## Reading a table of minimum direct gap, mean nearest-neighbour distance, surface energy and ionisation energy for films that contain tellurium

We calculated the minimum direct gap, mean nearest-neighbour distance, surface energy and ionisation energy of 10 films that contain tellurium with HSE06, running the calculations in the unnamed code. The table gathers the results.

<table>
<tr><th>crystal</th><th>crystal structure</th><th>film</th><th>minimum direct gap (eV)</th><th>mean nearest-neighbour distance (Å)</th><th>surface energy (J/m²)</th><th>ionisation energy (eV)</th></tr>
<tr><td>TeO2(100)</td><td>P2_12_12_1</td><td>10.7 Å</td><td>4.059</td><td>1.8598</td><td>0.549</td><td>7.41</td></tr>
<tr><td>Sr5TeSe4(001)</td><td>I4/m</td><td>9.4 Å</td><td>3.065</td><td>3.1120</td><td>0.336</td><td>5.01</td></tr>
<tr><td>ZnInAsTe(11-20)</td><td>R3m</td><td>4.3 Å</td><td>2.535</td><td>2.5067</td><td>0.327</td><td>5.67</td></tr>
<tr><td>ZnTe(11-20)</td><td>P6_422</td><td>7.1 Å</td><td>1.327</td><td>2.6109</td><td>0.307</td><td>5.18</td></tr>
<tr><td>Zn2BeTeSe2(11-20)</td><td>P3m1</td><td>4.0 Å</td><td>3.619</td><td>2.3001</td><td>0.283</td><td>6.38</td></tr>
<tr><td>Cd4HgTe4Se(100)</td><td>Imm2</td><td>6.8 Å</td><td>2.038</td><td>2.7273</td><td>0.235</td><td>5.74</td></tr>
<tr><td>Zn4CdTe4Se(100)</td><td>Imm2</td><td>4.3 Å</td><td>3.118</td><td>2.5307</td><td>0.215</td><td>6.01</td></tr>
<tr><td>Ag2GeTeS2(100)</td><td>Imm2</td><td>4.1 Å</td><td>2.385</td><td>2.3155</td><td>0.191</td><td>5.89</td></tr>
<tr><td>Zn2Cd3Te3S2(11-20)</td><td>R3m</td><td>4.3 Å</td><td>3.059</td><td>2.5034</td><td>0.142</td><td>6.16</td></tr>
<tr><td>Ag2SnTe2Se(010)</td><td>Cmc2_1</td><td>6.7 Å</td><td>1.673</td><td>2.6824</td><td>0.108</td><td>5.80</td></tr>
</table>

- There is a tendency here, though not a strict law. A larger mean nearest-neighbour distance generally goes with a lower ionisation energy.
- Cd4HgTe4Se(100) and ZnTe(11-20) run against this tendency. Cd4HgTe4Se(100) has the larger mean nearest-neighbour distance of the two (2.7273 Å and 2.6109 Å), while its ionisation energy is higher (5.74 eV and 5.18 eV).
- Judging by mean nearest-neighbour distance alone, you might expect the trend to hold for Ag2SnTe2Se(010) and ZnInAsTe(11-20), since Ag2SnTe2Se(010) has the larger mean nearest-neighbour distance (2.6824 Å against 2.5067 Å). It does not hold here either: the ionisation energy of Ag2SnTe2Se(010), 5.80 eV, is higher than the 5.67 eV found for ZnInAsTe(11-20).